Results for point defects in crystals that contain copper: change in volume per atom and distance to the site's neighbours

The table below lists change in volume per atom and distance to the site's neighbours for 8 point defects in crystals that contain copper, all calculated with PBEsol in the unnamed plane-wave code.

| crystal | crystal structure | defect | change in volume (%) | mean distance to neighbours (Å) |
|---|---|---|---|---|
| CuBS2 | I-42d | O-doped, cell of 32 atoms | −1.0 | 1.42 |
| Cs2CuAuO2 | C2/m | Zn-doped, cell of 36 atoms | 0.8 | 1.82 |
| CuScO2 | P6_3/mmc | 6.25% P | 0.6 | 2.13 |
| ZnCu2SiSe4 | Pmn2_1 | Ge-doped, cell of 32 atoms | 0.8 | 2.40 |
| Al6Cu3IrRu4 | Amm2 | 8.33% Sn | 2.2 | 2.58 |
| BaCuSi2P3 | P2_1/m | Pb-doped, cell of 28 atoms | 3.8 | 2.63 |
| AlCu | C2/m | Hg-doped, cell of 30 atoms | 1.4 | 2.79 |
| GaCuTe2 | I-42d | 25% Sn, +2% biaxial strain in the (001) plane | 3.1 | 2.90 |

The largest change in volume per atom in the table belongs to Pb-doped BaCuSi2P3, at 3.8 %, and the smallest to O-doped CuBS2, at −1.0 %. In most cases a larger distance to the site's neighbours goes along with a larger change in volume per atom. CuScO2 with 6.25% P and Zn-doped Cs2CuAuO2 are a case where it does not hold. CuScO2 with 6.25% P has 2.13 Å for distance to the site's neighbours and Zn-doped Cs2CuAuO2 has 1.82 Å, yet the change in volume per atom of CuScO2 with 6.25% P is smaller, at 0.6 % against 0.8 %.